### Summary of computed work function and surface energy for films that contain aluminium

We calculated the work function and surface energy of 14 films that contain aluminium with PBE as implemented in SIESTA 5.4.2, and the values are collected in the table.

| crystal | crystal structure | film | work function (eV) | surface energy (J/m²) |
|---|---|---|---|---|
| AlCo(110) | CsCl type | 10.1 Å | 4.668 | 2.28 |
| Al6Co2CuIr3(10-10) | P-3m1 | 10.9 Å | 4.319 | 2.24 |
| MnAlCoCu(110) | P4mm | 4.2 Å | 4.419 | 1.85 |
| TiAl2(100) | Cmmm | 9.8 Å | 3.900 | 1.82 |
| Al2NiPt(100) | Pmn2_1 | 8.3 Å | 4.526 | 1.74 |
| Al5NiCu4(010) | Cm | 6.1 Å | 4.458 | 1.56 |
| AlPd(110) | CsCl type | 4.3 Å | 4.630 | 1.30 |
| Al2CuAg2(001) | C2/m | 9.3 Å | 3.930 | 1.10 |
| Al6Cu(100) | C2/m | 8.9 Å | 3.959 | 1.09 |
| Zn2Al5(100) | C2/m | 14.1 Å | 3.761 | 0.95 |
| Al3Cu(111) | Cu3Au type | 4.5 Å | 4.070 | 0.93 |
| LiAl(110) | Fd-3m | 6.7 Å | 3.765 | 0.82 |
| Al3Ni(111) | Cu3Au type | 13.3 Å | 3.821 | 0.71 |
| NaAlGe(100) | P4/nmm | 6.3 Å | 3.433 | 0.64 |

Crystals with a larger work function generally had a higher surface energy, although the trend was not strict. Compared with Al6Co2CuIr3(10-10), AlPd(110) had a larger work function (4.630 eV against 4.319 eV) but a lower surface energy (1.30 J/m² against 2.24 J/m²), contrary to the trend. A further exception was found for Al3Cu(111) and TiAl2(100). Although the work function of Al3Cu(111) was larger (4.070 eV vs. 3.900 eV), its surface energy of 0.93 J/m² was lower than the 1.82 J/m² of TiAl2(100).